# Ionisation energy and electron affinity of single layers

Below are the ionisation energy and electron affinity of 8 single layers. Each value comes from a PBE calculation carried out in VASP.

| crystal | ionisation energy (eV) | electron affinity (eV) |
|---|---|---|
| Ge4TeSe2S | 4.472 | 3.4 |
| AlCuI4 | 4.774 | 4.2 |
| CuAgI2 | 5.107 | 3.4 |
| CdSe | 5.142 | 4.6 |
| V2WMoO10 | 5.665 | 5.4 |
| AlInSe2 | 5.740 | 4.2 |
| Bi2Sb2Se3S3 | 5.772 | 5.2 |
| MgSnI6 | 6.412 | 5.4 |

Although the ionisation energy of AlInSe2 (5.740 eV) is close to that of Bi2Sb2Se3S3 (5.772 eV), their electron affinities differ clearly: 4.2 eV against 5.2 eV. On the whole, the electron affinity is larger where the ionisation energy is higher, although the rule is not strict. AlInSe2 and CdSe provide a counterexample. The ionisation energy of AlInSe2 is higher (5.740 eV against 5.142 eV), but the electron affinity of AlInSe2 is smaller (4.2 eV against 4.6 eV).